**Calculated degree of spin polarisation near the Fermi level, net spin moment per atom and volume per atom of crystals that contain silicon**

Calculations with PBE, performed in GPAW, provide the degree of spin polarisation near the Fermi level, net spin moment per atom and volume per atom of the 12 crystals that contain silicon gathered in the following table.

| crystal | degree of spin polarisation (%) | net moment per atom (μB) | volume per atom (Å³) |
|---|---|---|---|
| MnSi (zinc blende) | 12.3 | 1.27 | 19.9 |
| MnCo2RuSi2 (P-3m1) | 87.3 | 0.83 | 11.8 |
| Ti3Co3SiGe2 (P-62m) | 9.4 | 0.09 | 13.5 |
| VCo2Si (Heusler) | 65.8 | 0.75 | 11.5 |
| Mn3Si (Cu3Au type) | 62.8 | 1.24 | 11.6 |
| Fe3Si (Cu3Au type) | 62.0 | 1.56 | 11.5 |
| MnAg2Si (Heusler) | 26.2 | 1.03 | 16.3 |
| Ru2Si (P6_3/mmc) | 17.1 | 0.21 | 13.5 |
| ZrTaCoSi2 (I-4m2) | 1.7 | 0.33 | 16.0 |
| VFe2Si (Heusler) | 82.9 | 0.20 | 11.2 |
| ScCo4Si (P-6m2) | 59.8 | 0.69 | 13.0 |
| Fe3Si (Pm-3n) | 10.4 | 1.65 | 11.6 |

On the whole, the volume per atom is smaller where the degree of spin polarisation near the Fermi level is higher, although the trend is not strict. An example of an exception is provided by MnCo2RuSi2 and Fe3Si (Cu3Au type). The degree of spin polarisation near the Fermi level is higher for MnCo2RuSi2 (87.3 %) than for Fe3Si (Cu3Au type) (62.0 %), but the volume per atom is larger for MnCo2RuSi2, at 11.8 Å³ against 11.5 Å³. The degree of spin polarisation near the Fermi level ranges from 1.7 % for ZrTaCoSi2 to 87.3 % for MnCo2RuSi2.